Effective hole mass and band gap of crystals that contain phosphorus

Here are 7 crystals that contain phosphorus with their effective hole mass and band gap. The values come from r2SCAN+rVV10 calculations run in VASP. Before these calculations, the structures had been relaxed with PBEsol.

```
crystal           hole mass (mₑ)  band gap (eV)
AlGa3AsP3 (Cm)               0.2            1.7
BP (wurtzite)                0.3            1.1
AlIn2Sb2P (Imm2)             0.1            0.5
GaAlP2 (I-42d)               0.3            1.9
B2PN (Cm)                    0.5            1.3
AlGa3In2P6 (Cm)              0.3            1.7
MgGeP2 (I-42d)               0.3            1.6
```

There is no clear trend linking band gap to effective hole mass among these crystals.